The following table gives minimum direct gaps for 11 crystals of space group I-4m2. These are calculated values, obtained with VASP 6.6.1 at the r2SCAN0 level. All structures were first relaxed at the PBE level. Unlike the other columns, the mean atomic mass is fixed by the formula and not calculated.

| crystal | minimum direct gap (eV) | mean atomic mass (u) |
|---|---|---|
| HfSi2SnO8 | 5.49 | 40.11 |
| HfTiSi2O8 | 5.24 | 34.21 |
| GaIn2As3 | 1.04 | 87.35 |
| GaIn2Sb3 | 0.80 | 110.77 |
| RbMg2AsS | 2.59 | 48.21 |
| RbZn2AsS | 1.76 | 64.64 |
| Al2B3Sb5 | 1.43 | 69.52 |
| Ga3As2P | 2.29 | 65.00 |
| GaIn2P3 | 2.31 | 65.38 |
| Al3As2P | 3.44 | 43.63 |
| HfSi2GeO8 | 3.98 | 36.27 |

The largest minimum direct gap belongs to HfSi2SnO8 (5.49 eV) and the smallest to GaIn2Sb3 (0.80 eV). Crystals whose mean atomic mass is higher mostly show a smaller minimum direct gap. GaIn2P3 and RbZn2AsS are an exception: the mean atomic mass of GaIn2P3 is higher (65.38 u against 64.64 u), but its minimum direct gap of 2.31 eV is larger than that of RbZn2AsS (1.76 eV). The minimum direct gap decreases steadily down the group: GaIn2P3 2.31 eV, GaIn2As3 1.04 eV, GaIn2Sb3 0.80 eV. Averaged over the 3 crystals that contain oxygen, the minimum direct gap is 4.90 eV. For the others the mean is 1.96 eV.